Below are the bulk modulus and shear modulus of 9 crystals that contain zirconium. The values come from MACE-MPA-0 calculations done in MACE 0.3.16, not from measurement.

```
crystal             bulk modulus (GPa)  shear modulus (GPa)
Zr2TiTaO8 (C2/m)                   199                86.05
ZrTa8Nb (P-1)                      167                24.12
Zr2SiSnO8 (P-1)                    197                98.72
Zr4HfVN6 (Pm)                      234               120.40
Zr2Pt2SiGe3 (Pmm2)                 130                53.52
ZrSnO4 (Cmmm)                      183                84.89
ScZr3GaIn (P3m1)                    93                45.88
ZrSO (P2_13)                       140                51.82
Zr2InN3 (Immm)                     199                76.43
```

The highest bulk modulus belongs to Zr4HfVN6, at 234 GPa. The lowest belongs to ScZr3GaIn, at 93 GPa. The bulk modulus and the shear modulus broadly follow each other in this table: where one is higher, the other is mostly higher. Compare ZrTa8Nb and Zr2Pt2SiGe3: ZrTa8Nb has a higher bulk modulus, 167 GPa against 130 GPa, and still its shear modulus of 24.12 GPa is lower than the 53.52 GPa of Zr2Pt2SiGe3.